## Crystals that contain palladium and their calculated Young's modulus, minimum optical phonon frequency and transverse speed of sound

For 20 crystals that contain palladium, the table reports Young's modulus, minimum optical phonon frequency and transverse speed of sound as obtained from calculations with PET-OMat-S. These calculations were carried out in UPET 0.3.1.

\begin{tabular}{lrrrr}
\hline
crystal & structure & Young's modulus (GPa) & min. optical phonon at Γ (cm⁻¹) & transverse speed of sound (km/s) \\
\hline
Cu4Pd & I4/m & 127.5 & 139.6 & 2.2 \\
Fe2CoPd & I4/mmm & 131.1 & 118.3 & 2.3 \\
PdIr4 & C2/m & 400.4 & 110.9 & 2.8 \\
Ni3Pd & Pmmn & 158.9 & 102.1 & 2.5 \\
NiPdSi2 & Pmn2\_1 & 148.4 & 101.1 & 2.9 \\
FeCoPd2 & Pmm2 & 126.7 & 99.5 & 2.2 \\
In3NiPd & P3m1 & 100.6 & 88.0 & 2.1 \\
CoNi2Pd & R3m & 217.9 & 82.3 & 2.9 \\
NiAg2Pd & Pmmm & 103.5 & 81.7 & 1.9 \\
PdIrGe2 & Pmc2\_1 & 161.5 & 78.1 & 2.3 \\
FeNiPd2 & P2/m & 217.7 & 74.0 & 2.9 \\
Fe2CoPd & R-3m & 110.0 & 66.9 & 2.1 \\
InAu2PdSb & P3m1 & 29.8 & 62.6 & 1.0 \\
Fe2CoPd3 & Amm2 & 124.6 & 61.4 & 2.2 \\
ZrInAuPd & P4mm & 58.9 & 60.9 & 1.4 \\
Au3Pd2Pt2Rh & P2/m & 123.2 & 48.1 & 1.6 \\
VPdTe2S2 & P2/m & 52.7 & 47.7 & 1.9 \\
HfPdBi & I4mm & 54.7 & 47.5 & 1.3 \\
CoPdPtW & Pmmm & 274.8 & 39.8 & 2.6 \\
Fe2Co2NiPd3 & P2/m & 196.8 & 39.4 & 2.8 \\
\hline
\end{tabular}

Where the Young's modulus is higher, the transverse speed of sound is usually higher as well. CoPdPtW runs against this tendency when compared with NiPdSi2. Its Young's modulus is higher, with 274.8 GPa as opposed to 148.4 GPa. Its transverse speed of sound, however, is lower, with 2.6 km/s as opposed to 2.9 km/s.